**Elastic constant C13, lattice parameter a and density of crystals of space group I4_1/a**

Below, 13 crystals of space group I4_1/a with their elastic constant C13, lattice parameter a and density, each value calculated at the PET-MAD-S 1.6 level in UPET 0.3.1.

```
crystal  C13 (GPa)  a (Å)  density (g/cm³)
CaWSe4       27.69   6.51              5.4
BaWS4        24.54   6.51              4.3
CaWS4        32.02   6.24              4.0
Li4AsH       15.84   5.41              1.9
Li4PH        12.47   5.37              1.1
Cu2PdO4      74.30   5.35              6.8
Cu2PtO4      65.02   5.35              8.5
TiV2H4       93.55   5.09              4.9
MgMoO4       73.39   4.89              4.7
ZrGeO4      132.42   4.87              6.0
HfGeO4      142.66   4.86              8.5
Li4NF        22.15   4.84              1.7
GeSnO4      127.68   4.81              6.8
```

Of all entries, HfGeO4 has the highest elastic constant C13, at 142.66 GPa. Li4PH has the lowest, at 12.47 GPa. In most cases, the crystal with the higher elastic constant C13 also has the higher density. The tendency breaks for ZrGeO4 and Cu2PtO4. Although the elastic constant C13 of ZrGeO4 (132.42 GPa) is higher than that of Cu2PtO4 (65.02 GPa), the density of ZrGeO4 (6.0 g/cm³) is lower than that of Cu2PtO4 (8.5 g/cm³). The 3 crystals that contain germanium have a mean elastic constant C13 of 134.25 GPa, the rest a mean of 44.10 GPa.